Crystals of space group Im-3m: longitudinal speed of sound and lattice parameter a

We now look at 8 crystals of space group Im-3m. Their longitudinal speed of sound and lattice parameter a, as given below, come from PBEsol calculations carried out in the unnamed plane-wave code.

| crystal | longitudinal speed of sound (km/s) | a (Å) |
|---|---|---|
| K4I3Cl | 2.793 | 8.268 |
| Th4AsP3 | 4.174 | 7.065 |
| Y3ScCu4 | 4.640 | 6.748 |
| Ta3W5 | 4.779 | 6.385 |
| AlNi4Ge3 | 4.971 | 5.804 |
| Nb3W5 | 5.233 | 6.385 |
| V3W5 | 5.269 | 6.158 |
| Sc4Al3Ru | 6.549 | 6.603 |

For the longitudinal speed of sound, the two extremes are Sc4Al3Ru, at 6.549 km/s, and K4I3Cl, at 2.793 km/s. There is a general tendency for the longitudinal speed of sound to be lower in crystals whose lattice parameter a is larger. Not every pair follows this. Although Sc4Al3Ru has a larger lattice parameter a than AlNi4Ge3 (6.603 Å against 5.804 Å), its longitudinal speed of sound is higher (6.549 km/s against 4.971 km/s). For V3W5 5.269 km/s, Nb3W5 5.233 km/s, Ta3W5 4.779 km/s, which differ only in one element from the same group, the longitudinal speed of sound decreases from each crystal to the next.